All values of mean nearest-neighbour distance and band gap in this table come from PBE calculations performed with GPAW on 12 crystals that contain zinc.

\begin{tabular}{lrrr}
\hline
crystal & structure & mean nearest-neighbour distance (Å) & band gap (eV) \\
\hline
ZnSiO3 & C2/m & 1.78 & 2.7 \\
ZnGeN2 & R3m & 1.90 & 0.0 \\
Mg3Zn3Cd2O8 & P3m1 & 2.01 & 0.7 \\
Zn2Cd2GeSnO8 & Pmm2 & 2.02 & 0.5 \\
Mn2ZnCoF8 & P2/m & 2.08 & 0.4 \\
Zn3HgSe2S2 & P3m1 & 2.44 & 0.7 \\
ZnSnS3 & R3c & 2.48 & 0.3 \\
CaZn2P2 & P-3m1 & 2.54 & 0.9 \\
ZnSiSb2 & P3m1 & 2.61 & 0.0 \\
ZrZnTl2S4 & C2/m & 2.65 & 1.0 \\
Sr2ZnP2 & Ibam & 2.74 & 0.8 \\
ZrNbZn2 & P4mm & 2.77 & 0.0 \\
\hline
\end{tabular}

Of all entries, ZnSiO3 has the smallest mean nearest-neighbour distance at 1.78 Å, whereas ZrNbZn2 reaches 2.77 Å, the largest mean nearest-neighbour distance listed. No clear relation between the band gap and the mean nearest-neighbour distance is apparent in this table. Band gaps calculated with PBE are usually smaller than measured ones.